I ran SCAN calculations in VASP for 10 crystals of space group P-43m. The table gives their band gaps. The crystal structures had been relaxed beforehand with PBE, a different method from the one used here. The mean atomic mass was not calculated. It is read off from the formula of each crystal.

<table>
<tr><th>crystal</th><th>band gap (eV)</th><th>mean atomic mass (u)</th></tr>
<tr><td>Na3Li4AgS4</td><td>2.752</td><td>28</td></tr>
<tr><td>NaLi4Ag3S4</td><td>1.462</td><td>42</td></tr>
<tr><td>Al4SbAs3</td><td>1.039</td><td>57</td></tr>
<tr><td>V4Co3Ni5Sn4</td><td>0.000</td><td>72</td></tr>
<tr><td>Zn4TeSe3</td><td>1.374</td><td>78</td></tr>
<tr><td>Ga4Sb3P</td><td>0.000</td><td>84</td></tr>
<tr><td>In4As3N</td><td>0.000</td><td>87</td></tr>
<tr><td>CdNiAg3Se4</td><td>0.000</td><td>90</td></tr>
<tr><td>Al5Ga3Au4</td><td>0.000</td><td>94</td></tr>
<tr><td>Cd4TeSe3</td><td>0.763</td><td>102</td></tr>
</table>

The 3 crystals that contain silver have a mean band gap of 1.405 eV. The others average 0.454 eV. Crystals with a higher mean atomic mass mostly have a smaller band gap. It is a tendency, not a strict rule. Compare Cd4TeSe3 with V4Co3Ni5Sn4. Cd4TeSe3 has the higher mean atomic mass of the two, 102 u against 72 u. Its band gap is still larger, 0.763 eV against 0.000 eV. These results do not tell us which of the crystals can be made. Some have never been made and exist only on paper.